Computed band gap and lattice parameter a of crystals of space group P3m1 that contain sulfur

For 15 crystals of space group P3m1 that contain sulfur, the table gives band gap and lattice parameter a. The values come from SCAN calculations run in VASP 6.6.1. The mean atomic mass is not a calculated result. It follows from the formula.

\begin{tabular}{lrrr}
\hline
crystal & mean atomic mass (u) & band gap (eV) & a (Å) \\
\hline
Mg2TeS & 52 & 2.08 & 4.2763 \\
Hg4Se3S & 134 & 0.00 & 4.3031 \\
Zn2TeS & 73 & 0.66 & 4.0584 \\
Cd4SeS3 & 78 & 1.18 & 4.1915 \\
HfTiSO & 69 & 0.00 & 3.1019 \\
Pb2TeS & 144 & 0.62 & 4.2901 \\
Hg3Se2S & 132 & 0.00 & 4.2895 \\
MgCdTeS & 74 & 1.10 & 4.3470 \\
Hg2TeS & 140 & 0.00 & 4.3833 \\
Cd3Se2S & 88 & 0.99 & 4.2637 \\
ZrHfSO & 79 & 0.00 & 3.1924 \\
La2HSeSF & 68 & 2.34 & 4.1441 \\
Zn3Se2S & 64 & 1.89 & 3.9255 \\
Cd4Se3S & 90 & 1.03 & 4.2944 \\
Hg4SeS3 & 122 & 0.00 & 4.2162 \\
\hline
\end{tabular}

Along the series Zn3Se2S 1.89 eV, Cd3Se2S 0.99 eV, Hg3Se2S 0.00 eV, where one element moves down its group, the band gap falls at each step. As a rule, the entries with a higher mean atomic mass are those with a smaller band gap. The trend does not hold for Cd4Se3S and HfTiSO. Although the mean atomic mass of Cd4Se3S is higher (90 u versus 69 u), its band gap is larger (1.03 eV versus 0.00 eV). Likewise, Pb2TeS has a higher mean atomic mass than ZrHfSO, 144 u compared with 79 u, while its band gap is larger, with 0.62 eV for Pb2TeS and 0.00 eV for ZrHfSO. Cd4SeS3 and ZrHfSO match closely in mean atomic mass (78 u, 79 u) and still differ clearly in band gap (1.18 eV, 0.00 eV).